Outward shift of the neighbours and maximum shift of a host atom for a set of point defects in crystals that contain indium

For this exercise we took 8 point defects in crystals that contain indium and calculated their outward shift of the neighbours and maximum shift of a host atom with PET-OMAD-S, using UPET. The results are in the table.

| crystal | crystal structure | defect | mean outward shift of neighbours (Å) | max. shift of a host atom (Å) |
|---|---|---|---|---|
| Sc2In | P6_3/mmc | Sc vacancy (11-fold site), cell of 35 atoms | -0.079 | 0.122 |
| LiInO | P4/mmm | In-on-Li antisite, cell of 24 atoms | 0.016 | 0.090 |
| YInN2 | P4/mmm | Y vacancy, cell of 31 atoms | 0.107 | 0.128 |
| Ga2InSbAs2 | Imm2 | In-on-Sb antisite, −1% biaxial strain in the (001) plane, cell of 30 atoms | -0.059 | 0.475 |
| LiTa2InN4 | I-4m2 | Ta-on-Li antisite, cell of 32 atoms | 0.000 | 0.114 |
| Li3GaIn | R3m | Li-on-In antisite, cell of 35 atoms | -0.030 | 0.131 |
| In7Bi | P-6m2 | In vacancy (site 3 of 3), cell of 23 atoms | -0.032 | 0.041 |
| ScInCu2O4 | P-3m1 | Sc-on-Cu antisite, −1% biaxial strain in the (0001) plane, cell of 32 atoms | 0.112 | 0.184 |

We also compared the maximum shift of a host atom with the outward shift of the neighbours, but in this table the two showed no clear relation.